### Computed shear modulus, maximum atomic spin moment and bulk modulus of crystals that contain iron

Below you find the shear modulus, maximum atomic spin moment and bulk modulus for 8 crystals that contain iron. The numbers are calculated values. We used LDA in VASP.

| crystal | shear modulus (GPa) | max. spin moment of an atom (μB) | bulk modulus (GPa) |
|---|---|---|---|
| LiFe3 (Cu3Au type) | 62 | 1.7 | 176 |
| FeNi3 (Cu3Au type) | 115 | 2.7 | 248 |
| Fe4N (Pm-3m) | 122 | 2.8 | 276 |
| Fe3Au (Cu3Au type) | 84 | 2.4 | 169 |
| Ba2TaFeO6 (P4/mmm) | 97 | 2.7 | 148 |
| CrAl2Fe (P4/mmm) | 98 | 2.2 | 165 |
| FeNiPt2 (P4/mmm) | 110 | 2.9 | 263 |
| FeCo (CsCl type) | 97 | 2.5 | 248 |

Of all crystals here, FeNiPt2 has the largest maximum atomic spin moment: 2.9 μB. LiFe3 has the smallest maximum atomic spin moment: 1.7 μB. In most cases a higher shear modulus goes with a larger maximum atomic spin moment. Compare CrAl2Fe with Ba2TaFeO6. The shear modulus is 98 GPa for CrAl2Fe and 97 GPa for Ba2TaFeO6. By the tendency, you would expect the opposite of what we find: the maximum atomic spin moment of CrAl2Fe is smaller, 2.2 μB against 2.7 μB.